The table lists the lattice parameter a and formation energy of 6 crystals of space group Cmm2 that contain phosphorus, all calculated with PBEsol in VASP.

```
crystal,a (Å),formation energy (eV/atom)
Al2In2SbP3,8.2036,-0.258
AlIn3As2P2,8.2914,-0.261
Y3ZnTlAs2P2,8.9789,-0.726
GaB3Sb2P2,7.1075,0.187
AlIn3Sb2P2,8.5756,-0.129
In2B2SbP3,6.4916,0.151
```

Among these crystals, Y3ZnTlAs2P2 has the largest lattice parameter a, at 8.9789 Å, while In2B2SbP3 has the smallest, at 6.4916 Å. Where the lattice parameter a is larger, the formation energy is usually lower. An exception is GaB3Sb2P2 against In2B2SbP3: GaB3Sb2P2 has the larger lattice parameter a of the two (7.1075 Å against 6.4916 Å), yet its formation energy of 0.187 eV/atom is higher than that of In2B2SbP3 (0.151 eV/atom). On average, the lattice parameter a is 8.3569 Å for the 3 crystals that contain aluminium and 7.5260 Å for the rest.